Density of states near the Fermi level, surface energy and work function for a set of films with (100) faces

Calculated with PBEsol in VASP, the density of states near the Fermi level, surface energy and work function of 11 films with (100) faces are collected in the table below.

```
crystal	crystal structure	film	DOS within 0.2 eV of the Fermi level (states/eV per atom)	surface energy (J/m²)	work function (eV)
HgTe(100)	I-4m2	11.8 Å	0.321	0.18	4.5
In4NiAg(100)	I422	6.7 Å	0.457	0.67	4.2
InPt2As(100)	Pmn2_1	5.6 Å	0.511	1.25	4.8
CoPtSiGe(100)	Pmn2_1	7.0 Å	0.655	1.96	4.8
TiMoSi3Ge(100)	C2	6.2 Å	0.685	2.03	4.4
Re2SiGe(100)	P2_1	9.6 Å	0.686	2.16	4.5
Ni3Mo(100)	Pmmn	4.2 Å	0.840	2.50	5.1
IrRu(100)	C2/m	8.8 Å	1.215	2.82	5.5
VIr3(100)	I4/mmm	7.6 Å	0.968	3.38	5.1
Nb2C(100)	Pnma	21.7 Å	0.500	3.42	3.3
IrRu3(100)	Imm2	4.0 Å	1.630	3.61	4.7
```

Of all entries, IrRu3(100) has the highest surface energy at 3.61 J/m², while HgTe(100) has the lowest at 0.18 J/m². As a general tendency, a higher surface energy goes with a higher density of states near the Fermi level in this table. One exception: Nb2C(100) has the higher surface energy (3.42 J/m² against 2.16 J/m² for Re2SiGe(100)), yet its density of states near the Fermi level (0.500 states/eV per atom) is lower than that of Re2SiGe(100) (0.686 states/eV per atom). Mean surface energy: 3.27 J/m² for the 3 crystals that contain iridium, 1.77 J/m² for all others.